## Crystals of space group R3m: effective hole mass and band gap

Here are 11 crystals of space group R3m. For each I give the effective hole mass and band gap as I calculated them at the r2SCAN level with VASP 6.6.1. I should mention that the geometries were relaxed beforehand with PBE.

| crystal | hole mass (mₑ) | band gap (eV) |
|---|---|---|
| Al4Ga3As7 | 0.20 | 1.22 |
| Si9Ge | 0.21 | 0.77 |
| YSc2InN4 | 0.43 | 1.16 |
| Zn4HgS5 | 0.54 | 1.25 |
| Ti2Si3C5 | 0.60 | 0.98 |
| Pb2SeS | 0.62 | 0.90 |
| MgZn4O5 | 0.68 | 1.37 |
| Ge2SiN4 | 0.69 | 2.35 |
| Mg2Zn3O5 | 0.91 | 1.78 |
| Zn3PbS4 | 0.97 | 1.06 |
| MgSn4O5 | 3.54 | 0.39 |

The spread in band gap is set by Ge2SiN4, at 2.35 eV, and MgSn4O5, at 0.39 eV. In this table, band gap does not follow effective hole mass in any consistent direction. The band gap of MgZn4O5 is 1.37 eV and that of Ge2SiN4 is 2.35 eV, even though their effective hole masses are nearly equal (0.68 mₑ and 0.69 mₑ).